Germanium interstitials, with calculated defect formation energy and maximum shift of a host atom

Listed below are 9 germanium interstitials with their defect formation energy and maximum shift of a host atom, as calculated with MACE-MPA-0 in MACE.

```
crystal   crystal structure                             defect  defect formation energy (eV)  max. shift of a host atom (Å)
SiGe            zinc blende  Ge interstitial, cell of 55 atoms                          2.58                          2.444
Si3GeSn2               P3m1  Ge interstitial, cell of 25 atoms                          2.28                          1.628
SiGe2Sn              Pmn2_1  Ge interstitial, cell of 33 atoms                          2.18                          0.156
SiGe5N8                  Pm  Ge interstitial, cell of 29 atoms                          3.30                          0.152
Ge                  diamond  Ge interstitial, cell of 33 atoms                          2.74                          0.131
SiGe7                  Pmm2  Ge interstitial, cell of 33 atoms                          2.72                          0.130
Si5Ge3                   Pm  Ge interstitial, cell of 33 atoms                          2.58                          0.129
Si9Ge                    Cm  Ge interstitial, cell of 31 atoms                          3.23                          0.103
Si3Ge3N8                P-6  Ge interstitial, cell of 29 atoms                          3.91                          0.056
```

Crystals with a larger maximum shift of a host atom tended to have a lower defect formation energy. An exception was the Ge interstitial in SiGe5N8: its maximum shift of a host atom of 0.152 Å was larger than the 0.129 Å of the Ge interstitial in Si5Ge3, yet its defect formation energy, 3.30 eV, was higher than that of the Ge interstitial in Si5Ge3, 2.58 eV. The Ge interstitial in SiGe showed the largest maximum shift of a host atom in the table (2.444 Å), while the smallest maximum shift of a host atom, 0.056 Å, was found for the Ge interstitial in Si3Ge3N8.

The defects were taken as neutral, and their energies were given for atoms exchanged with the pure elements.